### Crystals of space group I4/mmm: lattice parameter c and volume per atom

This table covers 7 crystals of space group I4/mmm. The lattice parameter c and volume per atom shown for each were calculated with r2SCAN+D3(BJ)+SOC, with the unnamed plane-wave code as the code.

| crystal | c (Å) | volume per atom (Å³) |
|---|---|---|
| Nb2Mo3 | 16.01 | 16.2 |
| Ta2Mo3 | 16.00 | 16.2 |
| W2Mo3 | 15.73 | 15.6 |
| ZrNb2CN2 | 13.40 | 11.3 |
| Nb2MoCN2 | 13.30 | 10.6 |
| TiNb2CN2 | 13.26 | 10.5 |
| Nb2VCN2 | 13.28 | 10.3 |

Crystals with a larger lattice parameter c tend to have a larger volume per atom as well, though not in every case. One exception is Nb2VCN2 compared with TiNb2CN2: Nb2VCN2 has the larger lattice parameter c of the two (13.28 Å against 13.26 Å), yet its volume per atom is smaller (10.3 Å³ against 10.5 Å³). Of all the crystals listed, Nb2Mo3 has the largest lattice parameter c at 16.01 Å, while TiNb2CN2 has the smallest at 13.26 Å. The 4 crystals that contain carbon have a mean lattice parameter c of 13.31 Å, compared with 15.91 Å for the others.